### Sheets that contain sulfur: work function and density of states near the Fermi level

The table lists work function and density of states near the Fermi level for 10 sheets that contain sulfur. All values were calculated with PBEsol in GPAW. The geometries come from an earlier relaxation with PBE+D3(BJ).

\begin{tabular}{lrrr}
\hline
crystal & form & work function (eV) & DOS within 0.2 eV of the Fermi level (states/eV per atom) \\
\hline
TaNbSe2S2 & 2 layers & 5.82 & 0.69 \\
VS2 & 3 layers & 5.57 & 0.68 \\
Ta2WS6 & 2 layers & 6.01 & 0.52 \\
TaS2 & 2 layers & 5.19 & 0.49 \\
HfVS4 & single layer & 5.86 & 0.49 \\
ReMoS4 & 2 layers & 4.49 & 0.46 \\
TaSnS4 & single layer & 5.58 & 0.41 \\
VSnS4 & 2 layers & 6.01 & 0.40 \\
ZrTaS4 & 4 layers & 5.37 & 0.36 \\
ScNbS4 & single layer & 6.11 & 0.11 \\
\hline
\end{tabular}

No clear link between density of states near the Fermi level and work function appears here.